## Volume per atom and maximum zone-centre phonon frequency without LO shift for a set of crystals that contain vanadium

Below are volume per atom and maximum zone-centre phonon frequency without LO shift of 12 crystals that contain vanadium, calculated with PET-OMat-S using UPET.

```
crystal       structure  volume per atom (Å³)  max. phonon at Γ, no LO shift (cm⁻¹)
ZrHf2VO8           Pmm2                10.957                                676.33
Ta5VC2N4             Cm                11.450                                749.38
ZrTi2V2N5            Cm                 9.925                                626.15
V3As              Pm-3n                13.235                                269.47
Ba2VNiO6         P4/mmm                13.105                                603.06
NbV3Si3Ge            Pm                14.355                                408.54
VN              WC type                 8.612                                602.94
NbVN2              P3m1                12.183                                570.68
VZn2Au           P4/mmm                15.100                                228.14
Ca2VSnO6         P4/mmm                12.520                                800.07
VCoSi      half-Heusler                13.271                                356.49
VRh           CsCl type                14.053                                 86.81
```

Ca2VSnO6 and VRh mark the two ends of the range in maximum zone-centre phonon frequency without LO shift, with 800.07 cm⁻¹ and 86.81 cm⁻¹. Crystals with a larger volume per atom mostly have a lower maximum zone-centre phonon frequency without LO shift. Compare Ca2VSnO6 with VN. Ca2VSnO6 has the larger volume per atom, 12.520 Å³ against 8.612 Å³, and still its maximum zone-centre phonon frequency without LO shift of 800.07 cm⁻¹ is higher than the 602.94 cm⁻¹ of VN. V3As and Ba2VNiO6 have nearly the same volume per atom, 13.235 Å³ and 13.105 Å³, but clearly different maximum zone-centre phonon frequencies without LO shift, 269.47 cm⁻¹ and 603.06 cm⁻¹. Averaged over the 3 crystals that contain oxygen, the maximum zone-centre phonon frequency without LO shift is 693.15 cm⁻¹. The remaining crystals average 433.18 cm⁻¹.